### Computed values for crystals of space group P-62m: density, density of states near the Fermi level and volume per atom

The table lists the density, density of states near the Fermi level and volume per atom of 11 crystals of space group P-62m. The values were calculated with optB88-vdW in VASP.

```
crystal	density (g/cm³)	DOS within 0.2 eV of the Fermi level (states/eV per atom)	volume per atom (Å³)
Pt2Ge	15.93	0.2	16.08
InPd5	11.19	0.8	16.00
HfGaNi	11.04	0.3	15.38
TiReSi	9.99	0.2	14.53
InAg5	9.87	0.3	18.34
InCu5	8.80	0.3	13.60
Ni2Ge	8.56	0.3	12.29
Cu2Ge	7.95	0.3	13.91
ZrGaNi	7.71	0.4	15.76
TiGaNi	7.03	0.7	13.87
Ti2Ge	5.67	0.7	16.43
```

In this table, the volume per atom and the density show no clear relation. Density is the mean atomic mass divided by the volume per atom. With the mass in u and the volume in Å³, the quotient times 1.6605 gives the density in g/cm³. The volume per atom of InAg5 is 18.34 Å³. This is the largest value in the table. The volume per atom of Ni2Ge is the smallest, at 12.29 Å³.